Computed change in volume per atom, distance to the site's neighbours and density of states near the Fermi level for lead-doped crystals that contain rhodium

All values below are calculated results, not measurements: change in volume per atom, distance to the site's neighbours and density of states near the Fermi level of 6 lead-doped crystals that contain rhodium, obtained with r2SCAN using VASP 6.6.1.

```
crystal     crystal structure                      defect  change in volume (%)  mean distance to neighbours (Å)  DOS within 0.4 eV of the Fermi level (states/eV per atom)
Rh                        fcc  Pb-doped, cell of 27 atoms                   2.3                             2.76                                                       1.41
BaRh2As2               I4/mmm  Pb-doped, cell of 25 atoms                   2.2                             2.70                                                       0.64
LaIn5Rh                P4/mmm  Pb-doped, cell of 28 atoms                   0.8                             3.37                                                       0.40
InRh                CsCl type  Pb-doped, cell of 32 atoms                   0.7                             2.79                                                       0.53
Ca3Rh4Sn13              Pm-3n  Pb-doped, cell of 40 atoms                   0.1                             3.40                                                       0.37
Rh2Bi            antifluorite  Pb-doped, cell of 24 atoms                   0.0                             2.68                                                       0.53
```

As distance to the site's neighbours goes up, density of states near the Fermi level mostly goes down: entries with a larger distance to the site's neighbours usually show a lower density of states near the Fermi level. Compare Pb-doped Rh with Pb-doped Rh2Bi: distance to the site's neighbours 2.76 Å against 2.68 Å, so Pb-doped Rh has the larger distance to the site's neighbours. Its density of states near the Fermi level, 1.41 states/eV per atom, is still higher than the 0.53 states/eV per atom of Pb-doped Rh2Bi.